## Computed surface energy and density of states near the Fermi level of selected films with (010) faces

The table below gives the surface energy and density of states near the Fermi level of 9 films with (010) faces, all calculated with PBE in FLEUR.

```
crystal       crystal structure    film  surface energy (J/m²)  DOS within 0.2 eV of the Fermi level (states/eV per atom)
TaW(010)                   Cmmm   4.6 Å                  2.739                                                      1.296
TiMo(010)                  Cmmm  14.0 Å                  2.174                                                      1.234
FeCo(010)                  Cmmm  10.1 Å                  2.284                                                      0.882
WMo(010)                   Cmmm  13.5 Å                  3.014                                                      0.683
TaWMo(010)                 Cmmm  13.5 Å                  2.975                                                      0.653
HfTiSi2(010)             P2_1/m   7.4 Å                  1.851                                                      0.591
Li3Mg2(010)                C2/m   9.6 Å                  0.579                                                      0.488
TiGe2(010)                 Fddd  13.0 Å                  1.258                                                      0.484
ZrHfSi2(010)             P2_1/m   7.6 Å                  1.820                                                      0.474
```

A higher surface energy generally goes with a higher density of states near the Fermi level in this table, with some exceptions. One exception is TaWMo(010): its surface energy of 2.975 J/m² is higher than the 2.174 J/m² of TiMo(010), but its density of states near the Fermi level, 0.653 states/eV per atom, is lower than that of TiMo(010), 1.234 states/eV per atom.